# Calculated electron affinity, ionisation energy and minimum direct gap of films that contain cadmium

This table collects calculated electron affinity, ionisation energy and minimum direct gap for 8 films that contain cadmium, obtained with HSE06@PBE in GPAW 26.7.0. These calculations start from structures relaxed with another method, PBE.

```
crystal,crystal structure,film,electron affinity (eV),ionisation energy (eV),minimum direct gap (eV)
HfAl2CdO6(11-20),P-3m1,3.4 Å,3.3,7.763,4.462
Zn2CdSe2S(010),Cm,4.1 Å,3.4,6.601,3.235
ZnCd2Se2S(010),Cm,4.2 Å,3.5,6.512,2.981
CdS(110),zinc blende,4.2 Å,3.7,6.674,2.964
ZnCd2SeS2(010),Imm2,4.1 Å,3.5,6.197,2.737
Zn2CdHgS4(11-20),P3m1,8.0 Å,4.1,6.666,2.559
Cd2HgTe3(100),I-4m2,4.7 Å,3.5,5.728,2.191
Cd3Hg3Te2S4(11-20),–,"7 Å, S at the surface",4.9,6.034,1.113
```

The minimum direct gap ranges from 1.113 eV for Cd3Hg3Te2S4(11-20) to 4.462 eV for HfAl2CdO6(11-20). As a tendency, minimum direct gap and electron affinity move in opposite directions across these crystals. The tendency does not hold for CdS(110) and Cd2HgTe3(100). With 2.964 eV against 2.191 eV, CdS(110) leads in minimum direct gap, while its electron affinity of 3.7 eV is larger than the 3.5 eV of Cd2HgTe3(100). The mean minimum direct gap is 1.954 eV among the 3 crystals that contain mercury and 3.276 eV among the others.